Using FLEUR MaX-R8.1, revPBE calculations were carried out for 9 crystals of three elements. The table holds their calculated minimum direct gap and effective electron mass. The calculations used structures relaxed beforehand with PBE. Unlike the other columns, the mean atomic mass came from the formula rather than from the calculations.

```
crystal           minimum direct gap (eV)  electron mass (mₑ)  mean atomic mass (u)
Li8Se3O (Pm-3m)                      2.54                 0.4                 25.70
Zn2TeSe (P3m1)                       0.55                 0.1                 84.33
Al2AsP (R3m)                         2.19                 0.3                 39.96
ScInO3 (R3c)                         2.78                 0.4                 41.55
Zr3HfO8 (P-4m2)                      4.17                 0.9                 48.35
Ag4Br3Cl (Pm-3m)                     2.71                 0.2                 88.33
InAlN2 (P3m1)                        0.93                 0.1                 42.45
CaCdF4 (P4/mmm)                      4.45                 0.5                 38.08
ScInN2 (R-3m)                        2.33                 0.7                 46.95
```

A larger effective electron mass tended to go with a larger minimum direct gap. Against this, ScInN2 had a larger effective electron mass than ScInO3 (0.7 mₑ and 0.4 mₑ), while its minimum direct gap was smaller (2.33 eV and 2.78 eV). The 3 crystals that contain oxygen had a mean effective electron mass of 0.6 mₑ. The others had a mean of 0.3 mₑ.